Density of states near the Fermi level and net spin moment per atom of crystals that contain ruthenium

The table covers 12 crystals that contain ruthenium. Its columns give the density of states near the Fermi level and net spin moment per atom, as calculated with LDA in SIESTA.

```
crystal                    DOS within 0.2 eV of the Fermi level (states/eV per atom)  net moment per atom (μB)
Co4NiCu2Ru (P2/m)                                                               1.44                     0.736
TaCoAgRu (Pmmm)                                                                 0.75                     0.162
RuBiO3 (cubic perovskite)                                                       0.81                     0.146
TiRuO4 (Cmmm)                                                                   0.65                     0.124
RuPbO3 (cubic perovskite)                                                       0.93                     0.104
AlRuBi2O6 (I4/m)                                                                0.50                     0.091
CoPtRu2Si4 (Pm)                                                                 0.32                     0.011
AgRu3 (Cu3Au type)                                                              2.03                     0.001
SrCaRu2O6 (Amm2)                                                                0.68                     0.000
CoRuSb2O6 (P4mm)                                                                0.50                     0.000
CoRu (R-3m)                                                                     1.34                     0.000
CaZrRu2O6 (R32)                                                                 0.75                     0.000
```

These crystals show no clear trend in the density of states near the Fermi level with the net spin moment per atom.